Calculations with GFN1-xTB, performed in tblite, provide the distance to the site's neighbours and change in volume per atom of 9 point defects in crystals that contain arsenic, which are shown in the table.

| crystal | crystal structure | defect | mean distance to neighbours (Å) | change in volume (%) |
|---|---|---|---|---|
| Al8As5P3 | Cm | C-doped, cell of 32 atoms | 2.080 | -3.0 |
| Al4GaAs5 | Imm2 | S-doped, cell of 30 atoms | 2.447 | 0.6 |
| Al2AsP | R3m | Se-doped, +1.5% biaxial strain in the (0001) plane, cell of 28 atoms | 2.527 | 0.8 |
| Al3Ga3SbAs5 | P3m1 | 16.7% Ge | 2.486 | 1.0 |
| GaAlAs2 | P3m1 | Sn-doped, cell of 36 atoms | 2.554 | 1.1 |
| Al4AsP3 | Pm | 12.5% Zn | 2.525 | 1.8 |
| Al2Ga2AsP3 | Amm2 | 12.5% Cd | 2.667 | 2.0 |
| Al4As3P | Amm2 | Te-doped, cell of 32 atoms | 2.617 | 3.1 |
| AlGa4As5 | I-4 | Pb-doped, cell of 40 atoms | 2.789 | 3.2 |

Among the crystals in the table, Pb-doped AlGa4As5 has the largest change in volume per atom, at 3.2 %, and C-doped Al8As5P3 the smallest, at -3.0 %. Crystals with a larger change in volume per atom tend to have a larger distance to the site's neighbours as well, although the relation is not strict. Not every pair follows this rule. With 1.0 % against 0.8 %, Al3Ga3SbAs5 with 16.7% Ge has a larger change in volume per atom than Se-doped Al2AsP, but its distance to the site's neighbours is smaller: 2.486 Å compared with 2.527 Å.